# Computed Debye temperature and shear modulus of crystals that contain tellurium

This table gives the Debye temperature and shear modulus of 19 crystals that contain tellurium. Every value was computed with Stillinger-Weber using LAMMPS 22 Jul 2025.

| crystal | structure | elastic Debye temperature (K) | shear modulus (GPa) |
|---|---|---|---|
| HgTe | P6_422 | 94.0 | 7 |
| ZnHg3Te4 | P-43m | 151.8 | 16 |
| Cd2Hg2Te3Se | Cm | 170.0 | 18 |
| Hg6TeSe3S2 | C2 | 170.7 | 19 |
| Hg4TeS3 | P3m1 | 173.8 | 19 |
| Cd5HgTe6 | P31m | 179.3 | 19 |
| CdHgTeSe | I-4m2 | 179.5 | 20 |
| ZnCd3Te4 | P-43m | 195.5 | 20 |
| Cd3HgTe2SeS | P3m1 | 204.6 | 23 |
| ZnHgTeS | P-4m2 | 206.5 | 23 |
| Cd3HgTe2S2 | Cm | 212.9 | 24 |
| Zn6Te5S | P-4m2 | 232.2 | 24 |
| Zn3HgTeSe3 | Cm | 238.2 | 27 |
| Zn4Te3Se | Pm | 240.3 | 26 |
| Zn2TeSe | Pmc2_1 | 272.4 | 32 |
| Zn6TeSe5 | P3m1 | 279.8 | 31 |
| Zn5TeSe4 | R3m | 280.7 | 31 |
| Cd12TeSe2S9 | P31m | 299.1 | 37 |
| Zn4TeSeS2 | P-42m | 314.2 | 35 |

Across the table, Debye temperature mostly increases along with shear modulus, so a higher shear modulus tends to mean a higher Debye temperature. For Zn2TeSe (shear modulus 32 GPa, Debye temperature 272.4 K) and Zn5TeSe4 (shear modulus 31 GPa, Debye temperature 280.7 K), the tendency fails: the higher shear modulus belongs to Zn2TeSe, yet its Debye temperature is lower. Mean Debye temperature: 180.1 K for the 11 crystals that contain mercury, 264.3 K for the others.